A table of mean nearest-neighbour distance and density of states near the Fermi level for crystals of space group P3m1

For 10 crystals of space group P3m1, the mean nearest-neighbour distance and density of states near the Fermi level were calculated with GFN1-xTB. The calculations were done in tblite 0.8.0. The table shows the results. The mean atomic mass is not a calculated result. It follows directly from the chemical formula.

```
crystal,mean nearest-neighbour distance (Å),DOS within 0.2 eV of the Fermi level (states/eV per atom),mean atomic mass (u)
ZrSi4Ge2C3,2.14,0.5,38.49
Ge3SnC4,1.95,0.5,48.08
ZrWSe3S,2.56,0.2,90.67
Ge6SnC,2.32,0.2,70.81
Ge4PbC3,2.00,0.1,66.72
ZrW2S6,2.46,0.1,72.36
Ge4SnC3,1.98,0.1,55.66
Si3Ge3PbC,2.28,0.1,65.17
Si5Ge2Sn,2.45,0.1,50.55
Si2SnC5,1.73,0.1,29.37
```

The table spans values of the mean nearest-neighbour distance from 1.73 Å to 2.56 Å. The top value is found for ZrWSe3S. The bottom value is found for Si2SnC5. The mean atomic mass and the mean nearest-neighbour distance seem to rise together. There may be exceptions to this. The trend does not hold for Ge4PbC3 and Si5Ge2Sn. Ge4PbC3 has a mean atomic mass of 66.72 u, while Si5Ge2Sn has 50.55 u. However, Ge4PbC3 has a mean nearest-neighbour distance of 2.00 Å, which is smaller than the 2.45 Å of Si5Ge2Sn. Another case is Ge4SnC3 compared with ZrSi4Ge2C3. Here Ge4SnC3 has 55.66 u for the mean atomic mass and ZrSi4Ge2C3 has 38.49 u. For the mean nearest-neighbour distance, the value of Ge4SnC3 is 1.98 Å and that of ZrSi4Ge2C3 is 2.14 Å. This means that Ge4SnC3 has the higher mean atomic mass but a smaller mean nearest-neighbour distance.